# Computed density, formation energy and effective electron mass of selected crystals of space group Pmn2_1

Table contents: density, formation energy and effective electron mass of 6 crystals of space group Pmn2_1, from HSE06 calculations performed with the unnamed code.

| crystal | density (g/cm³) | formation energy (eV/atom) | electron mass (mₑ) |
|---|---|---|---|
| GdYSc2O6 | 5.811 | -3.6896 | 1.8 |
| ScGaO3 | 4.680 | -2.5917 | 0.9 |
| YScO3 | 5.202 | -3.5632 | 0.7 |
| IrGeP | 10.437 | -0.6421 | 0.7 |
| ScInO3 | 6.235 | -2.4575 | 0.4 |
| FeAg2GeSe4 | 5.417 | -0.3997 | 0.1 |

Crystals with a larger effective electron mass tend to have a lower formation energy. Compared with YScO3, ScGaO3 has a larger effective electron mass (0.9 mₑ against 0.7 mₑ), while its formation energy is higher (-2.5917 eV/atom against -3.5632 eV/atom).